We calculated the lattice parameter b and estimated Vickers hardness of 11 crystals of space group Amm2 that contain phosphorus using r2SCAN as implemented in VASP 6.6.1. The table below collects the values.

```
crystal	b (Å)	estimated Vickers hardness (GPa)
B4AsP3	6.4996	24.8
B4SbP3	6.6833	21.0
AlB3P4	6.8116	16.2
Ga4As3P	7.9366	7.5
Ga4SbP3	7.9573	7.4
AlGa3SbP3	7.9778	7.2
Al4As3P	7.9536	7.1
AlIn3SbP3	8.4021	5.1
In4As3P	8.5681	4.6
In4SbP3	8.5949	4.5
AlIn3Sb2P2	8.6161	4.5
```

Down the group, the estimated Vickers hardness followed no single direction, as the series Al4As3P 7.1 GPa, Ga4As3P 7.5 GPa, In4As3P 4.6 GPa shows. Where the lattice parameter b was larger, the estimated Vickers hardness was usually lower.

Not every pair followed this tendency. Ga4SbP3 had the larger lattice parameter b (7.9573 Å against 7.9536 Å for Al4As3P), yet its estimated Vickers hardness was higher: 7.4 GPa against 7.1 GPa. Averaged over the 3 crystals that contain boron, the estimated Vickers hardness came to 20.7 GPa. For the others it was 6.0 GPa.